# Volume per atom and density across a set of crystals that contain hydrogen

In the unnamed code, with PBE, the volume per atom and density were calculated for 10 crystals that contain hydrogen, and the table reports the results. The column of mean atomic mass needs no calculation, since it follows from the formula.

| crystal | structure | mean atomic mass (u) | volume per atom (Å³) | density (g/cm³) |
|---|---|---|---|---|
| TlH2 | P4_2/nmc | 68.8 | 14.86 | 7.7 |
| MoH5 | P4mm | 16.8 | 9.80 | 2.9 |
| CsH | zinc blende | 67.0 | 42.70 | 2.6 |
| Cu2H3 | P4/mmm | 26.0 | 8.51 | 5.1 |
| Be2H3 | P-3m1 | 4.2 | 6.03 | 1.2 |
| K2H | I4/mmm | 26.4 | 34.41 | 1.3 |
| TiH6 | P6/mmm | 7.7 | 4.82 | 2.7 |
| Zr3H | Cmcm | 68.7 | 17.79 | 6.4 |
| CsH4 | P6/mmm | 27.4 | 11.16 | 4.1 |
| Mo6H | P-4m2 | 82.4 | 14.03 | 9.8 |

- Among these crystals, CsH has the largest volume per atom, at 42.70 Å³, while TiH6 has the smallest, at 4.82 Å³.
- Where the mean atomic mass is higher, the volume per atom is usually larger too.
- Compare Mo6H and CsH. Although the mean atomic mass of Mo6H is higher (82.4 u against 67.0 u), its volume per atom (14.03 Å³) is smaller than the 42.70 Å³ of CsH.
- Nearly equal in mean atomic mass, at 26.0 u and 26.4 u, Cu2H3 and K2H still differ clearly in volume per atom, at 8.51 Å³ and 34.41 Å³.